# Films with (010) faces compared by mean nearest-neighbour distance and surface energy

The mean nearest-neighbour distance and surface energy of 11 films with (010) faces were calculated with PBEsol, using GPAW 26.7.0, and are collected in the table.

| crystal | crystal structure | film | mean nearest-neighbour distance (Å) | surface energy (J/m²) |
|---|---|---|---|---|
| Bi4Te3S3(010) | Cm | 4.2 Å | 2.658 | 0.3 |
| HfTiS4(010) | Cmmm | 16.8 Å | 2.371 | 0.3 |
| Ge3Sn2Te4Se(010) | Cm | 6.3 Å | 2.707 | 0.4 |
| CuAuSn2(010) | Pnnm | 7.3 Å | 2.645 | 0.8 |
| ZrP2(010) | Pnma | 3.5 Å | 2.333 | 1.3 |
| CuIrGe2(010) | Pnnm | 13.1 Å | 2.451 | 1.3 |
| Ru2SiGe(010) | Pmn2_1 | 11.7 Å | 2.441 | 2.2 |
| FeCo(010) | Cmmm | 4.0 Å | 2.364 | 2.6 |
| MgZn2CdO4(010) | Amm2 | 3.9 Å | 1.941 | 2.7 |
| ScAlN2(010) | C2/m | 4.5 Å | 1.989 | 3.2 |
| FeB(010) | Pnma | 8.8 Å | 1.928 | 3.5 |

Where the surface energy is higher, the mean nearest-neighbour distance is mostly smaller. Compare CuAuSn2(010) with HfTiS4(010): the surface energy is 0.8 J/m² and 0.3 J/m² respectively, so CuAuSn2(010) has the higher surface energy, yet its mean nearest-neighbour distance is larger (2.645 Å against 2.371 Å).